Calculated density and mean nearest-neighbour distance are given here for 7 crystals of two elements. The method is HSE06, and the program is VASP.

```
crystal    structure  density (g/cm³)  mean nearest-neighbour distance (Å)
HgTe          P6_422             8.63                                 2.87
CoSi           P2_13             6.97                                 2.28
ZnTe     zinc blende             5.53                                 2.66
SiGe          P6_3mc             3.93                                 2.40
SnF3           Fm-3m             3.50                                 2.03
SiO2          C222_1             2.13                                 1.60
LiN3            C2/m             1.85                                 1.43
```

Of the crystals in the table, HgTe has the largest mean nearest-neighbour distance, at 2.87 Å. The smallest mean nearest-neighbour distance belongs to LiN3, at 1.43 Å. In most pairs of crystals, the one with the larger mean nearest-neighbour distance also has the higher density. One exception is ZnTe. Its mean nearest-neighbour distance of 2.66 Å exceeds the 2.28 Å of CoSi. Its density, 5.53 g/cm³, is nevertheless lower than the 6.97 g/cm³ of CoSi.